**Calculated density, formation energy and volume per atom for crystals of space group P6_3/mmc**

This memo covers 6 crystals of space group P6_3/mmc. For each one the table gives density, formation energy and volume per atom, as calculated with MACE-MPA-0 in MACE.

```
crystal  density (g/cm³)  formation energy (eV/atom)  volume per atom (Å³)
Ta3CN2              14.7                     -0.7944                10.965
MnMoN2               7.9                     -0.4245                 9.358
Ti3Ni                5.6                     -0.0821                15.038
Li3Ag                3.1                     -0.1556                17.320
BaTiTe3              5.9                     -1.1115                31.841
Co3Mo                9.8                     -0.0446                11.573
```

In most cases a larger volume per atom goes along with a lower density. The trend breaks for Ta3CN2 and MnMoN2. With 10.965 Å³ against 9.358 Å³, the volume per atom of Ta3CN2 is larger, while its density of 14.7 g/cm³ is higher than the 7.9 g/cm³ of MnMoN2. MnMoN2 packs its atoms more tightly, but Ta3CN2 is still denser. Its atoms average 97 u, while those of MnMoN2 average 45 u. For volume per atom, the range runs from 9.358 Å³ for MnMoN2 up to 31.841 Å³ for BaTiTe3.